Using VASP 6.6.1 with PBE, I obtained volume per atom and density for 10 crystals that contain arsenic. These are listed in the table. The mean atomic mass is given by the formula and was not part of the calculations.

| crystal | structure | volume per atom (Å³) | density (g/cm³) | mean atomic mass (u) |
|---|---|---|---|---|
| Ga2InAs3 | P3m1 | 25.75 | 5.149 | 80 |
| CsAs | zinc blende | 70.38 | 2.452 | 104 |
| Be3As2 | P-3m1 | 13.84 | 4.244 | 35 |
| Li2As | antifluorite | 18.55 | 2.650 | 30 |
| AsSe4 | Im-3m | 24.63 | 5.270 | 78 |
| Al4AsN3 | P3m1 | 13.05 | 3.577 | 28 |
| HfGa2As2 | P-6m2 | 21.58 | 7.199 | 94 |
| In3As | R-3m | 37.87 | 4.597 | 105 |
| AlAs3 | P6_322 | 21.94 | 4.763 | 63 |
| GaIn2As3 | Imm2 | 27.66 | 5.244 | 87 |

The mean atomic mass and the volume per atom tend to rise together: a higher mean atomic mass usually comes with a larger volume per atom. This does not hold for HfGa2As2 and Ga2InAs3. Although HfGa2As2 has the higher mean atomic mass (94 u against 80 u), its volume per atom of 21.58 Å³ is smaller than that of Ga2InAs3, 25.75 Å³. The largest value of volume per atom in this set, 70.38 Å³, is that of CsAs. The smallest, 13.05 Å³, is that of Al4AsN3. A pair with similar mean atomic mass but distinct volume per atom is CsAs (104 u, 70.38 Å³) and In3As (105 u, 37.87 Å³).